# Sheets that contain silicon: electron affinity, band gap and ionisation energy

The following table gives electron affinity, band gap and ionisation energy for 6 sheets that contain silicon. These are calculated values, obtained with CP2K 2026.2 at the LDA level.

\begin{tabular}{lrrr}
\hline
crystal & electron affinity (eV) & band gap (eV) & ionisation energy (eV) \\
\hline
CrSiTe3 & 4.74 & 0.446 & 5.2 \\
SiAs & 3.75 & 1.711 & 5.5 \\
SiP & 4.19 & 1.858 & 6.0 \\
GeSiC2 & 2.70 & 2.341 & 5.0 \\
SiC & 2.79 & 2.538 & 5.3 \\
Si2CO2 & 4.87 & 2.747 & 7.6 \\
\hline
\end{tabular}

The ionisation energy ranges from 5.0 eV for GeSiC2 to 7.6 eV for Si2CO2. The data suggest that the ionisation energy is generally higher for crystals with a larger electron affinity. This does not hold for every pair. CrSiTe3 has the larger electron affinity (4.74 eV against 3.75 eV for SiAs), yet its ionisation energy is lower: 5.2 eV against 5.5 eV.